# Crystals of space group Pc: mean nearest-neighbour distance and band gap

Below are 9 crystals of space group Pc. For each one, the table shows the mean nearest-neighbour distance and band gap that come out of our PBE calculations in GPAW.

| crystal | mean nearest-neighbour distance (Å) | band gap (eV) |
|---|---|---|
| Ru2SnSeS2 | 2.3849 | 0.00 |
| TaNbBi2 | 2.8796 | 0.00 |
| Ti3PdSi4 | 2.4564 | 0.00 |
| TaNbAsP | 2.5643 | 0.00 |
| GaAgSeS | 2.4213 | 0.44 |
| ZrHfSe4 | 2.6567 | 0.70 |
| CsRbI8 | 3.1115 | 1.75 |
| CsRbBr8 | 2.7612 | 2.06 |
| ZrGeO4 | 1.8926 | 3.42 |

If we plot mean nearest-neighbour distance against band gap for these crystals, we get no clear pattern.